What follows is a table of work function and density of states near the Fermi level for 13 films that contain nickel, computed with AM05 in SIESTA. The structures were not relaxed with the same method. That step had been done with PBE beforehand.

```json
[
  {"crystal": "NbNiSi(101)", "crystal structure": "P4_2/mmc", "film": "13.2 Å", "work function (eV)": 3.1, "DOS within 0.2 eV of the Fermi level (states/eV per atom)": 0.9},
  {"crystal": "AlNiCu(010)", "crystal structure": "Cm", "film": "6.8 Å", "work function (eV)": 4.1, "DOS within 0.2 eV of the Fermi level (states/eV per atom)": 0.7},
  {"crystal": "Ni3Au2Sn2(001)", "crystal structure": "C2/m", "film": "10.0 Å", "work function (eV)": 4.2, "DOS within 0.2 eV of the Fermi level (states/eV per atom)": 0.7},
  {"crystal": "CoNiCuMo(100)", "crystal structure": "I-4m2", "film": "5.4 Å", "work function (eV)": 4.3, "DOS within 0.2 eV of the Fermi level (states/eV per atom)": 1.3},
  {"crystal": "ZrNiP2(100)", "crystal structure": "P4/nmm", "film": "7.2 Å", "work function (eV)": 4.3, "DOS within 0.2 eV of the Fermi level (states/eV per atom)": 0.7},
  {"crystal": "NiPdSiGe(100)", "crystal structure": "Pmn2_1", "film": "6.8 Å", "work function (eV)": 4.4, "DOS within 0.2 eV of the Fermi level (states/eV per atom)": 0.4},
  {"crystal": "Ni2SiGe(100)", "crystal structure": "Pmn2_1", "film": "6.8 Å", "work function (eV)": 4.4, "DOS within 0.2 eV of the Fermi level (states/eV per atom)": 0.4},
  {"crystal": "CoNiSiGe(010)", "crystal structure": "Pmn2_1", "film": "10.7 Å", "work function (eV)": 4.5, "DOS within 0.2 eV of the Fermi level (states/eV per atom)": 0.8},
  {"crystal": "NiPtSiGe(100)", "crystal structure": "P2_1", "film": "4.9 Å", "work function (eV)": 4.6, "DOS within 0.2 eV of the Fermi level (states/eV per atom)": 0.4},
  {"crystal": "NiSi(100)", "crystal structure": "Pnma", "film": "10.3 Å", "work function (eV)": 4.7, "DOS within 0.2 eV of the Fermi level (states/eV per atom)": 0.4},
  {"crystal": "NiSiGe(110)", "crystal structure": "half-Heusler", "film": "5.9 Å", "work function (eV)": 4.7, "DOS within 0.2 eV of the Fermi level (states/eV per atom)": 0.6},
  {"crystal": "Ni3Pd(111)", "crystal structure": "Cu3Au type", "film": "8.4 Å", "work function (eV)": 4.8, "DOS within 0.2 eV of the Fermi level (states/eV per atom)": 1.9},
  {"crystal": "NiRu(101)", "crystal structure": "P4/mmm", "film": "4.2 Å", "work function (eV)": 5.0, "DOS within 0.2 eV of the Fermi level (states/eV per atom)": 1.5}
]
```

If you separate out the 7 crystals that contain silicon, their mean density of states near the Fermi level is 0.6 states/eV per atom, compared with 1.1 states/eV per atom for the rest. Knowing the work function of a crystal here tells you little about its density of states near the Fermi level.